Calculated mean nearest-neighbour distance, density of states near the Fermi level and formation energy for crystals of space group P3m1

The table below gives the mean nearest-neighbour distance, density of states near the Fermi level and formation energy of 10 crystals of space group P3m1, calculated with PBEsol in VASP 6.6.1.

| crystal | mean nearest-neighbour distance (Å) | DOS within 0.2 eV of the Fermi level (states/eV per atom) | formation energy (eV/atom) |
|---|---|---|---|
| Si5C | 2.12 | 0.13 | 0.2674 |
| Cd2BiBr | 2.85 | 0.19 | -0.1724 |
| Si5GeSn2 | 2.44 | 0.22 | 0.1422 |
| TlAgSe2 | 2.60 | 0.27 | -0.1048 |
| YAgTeO | 2.36 | 0.30 | -1.3999 |
| Al4Ni3Cu2Pt | 2.39 | 0.51 | -0.4426 |
| HgSiBi2 | 2.74 | 0.52 | 0.3730 |
| TaVGe | 2.58 | 0.69 | 0.0823 |
| NbMoSiC | 2.29 | 0.70 | -0.2583 |
| FePb2TeSe2 | 2.85 | 0.91 | -0.1842 |

The mean nearest-neighbour distance does not follow the density of states near the Fermi level in any clear way across this set.

Whether every crystal here can be made is beyond what these calculations show. Some of them exist only on paper.